**Results for point defects in crystals that contain tin: density of states near the Fermi level and defect formation energy**

The table below lists the density of states near the Fermi level and defect formation energy of 16 point defects in crystals that contain tin, calculated with PBEsol in the unnamed plane-wave code.

| crystal | crystal structure | defect | DOS within 0.4 eV of the Fermi level (states/eV per atom) | defect formation energy (eV) |
|---|---|---|---|---|
| Ge9Sn | R3m | Sn-on-Ge antisite (site 3 of 9), cell of 30 atoms | 0.1 | 0.2 |
| Ge4Sn | C2/m | Sn-on-Ge antisite (site 2 of 4), cell of 30 atoms | 0.1 | 0.0 |
| SiGe2Sn | R3m | Ge-on-Sn antisite (site 2 of 2), cell of 32 atoms | 0.1 | -0.2 |
| BaCdSnH2 | P3m1 | Sn-on-Cd antisite, cell of 40 atoms | 0.1 | 0.6 |
| Si3Sn | R-3m | Sn interstitial, cell of 33 atoms | 0.2 | 2.7 |
| Ge11Sn5 | Pmm2 | Sn vacancy (site 1 of 3), cell of 31 atoms | 0.2 | 2.3 |
| Si2Ge3Sn | P3m1 | Ge vacancy (next to 4 Si), cell of 23 atoms | 0.2 | 2.4 |
| Si2GeSnC2 | P3m1 | Sn vacancy, cell of 23 atoms | 0.2 | 3.9 |
| Cu5AgSn2 | Pmm2 | Cu vacancy (site 3 of 3), cell of 31 atoms | 0.3 | 0.2 |
| AlCu6Sn | Pmm2 | Cu vacancy (site 1 of 4), cell of 31 atoms | 0.3 | 0.8 |
| Cu2AuPd6Sn3 | Pmmm | Cu-on-Sn antisite (next to 2 Au, 2 Cu and 8 Pd), cell of 24 atoms | 0.3 | 0.7 |
| Ir3SnO8 | P2/m | H interstitial, cell of 25 atoms | 0.4 | -0.1 |
| CuSn | NiAs type | Sn-on-Cu antisite, cell of 32 atoms | 0.4 | 1.3 |
| PtSn4 | Ccce | Sn vacancy, cell of 29 atoms | 0.4 | 1.2 |
| Nb4Sn3 | I4/mmm | Nb vacancy (10-fold site), cell of 34 atoms | 0.6 | 2.0 |
| CoCuSn2 | P-3m1 | Co vacancy, cell of 35 atoms | 0.6 | 0.4 |

The defect formation energy ranged from -0.2 eV for the Ge-on-Sn antisite in SiGe2Sn to 3.9 eV for the Sn vacancy in Si2GeSnC2. We found no clear connection between the density of states near the Fermi level and the defect formation energy of these crystals. For the 4 crystals that contain silicon, the mean defect formation energy came to 2.2 eV, compared with 0.8 eV for the others. Each defect was neutral, and atoms were exchanged with the pure elements in computing its energy.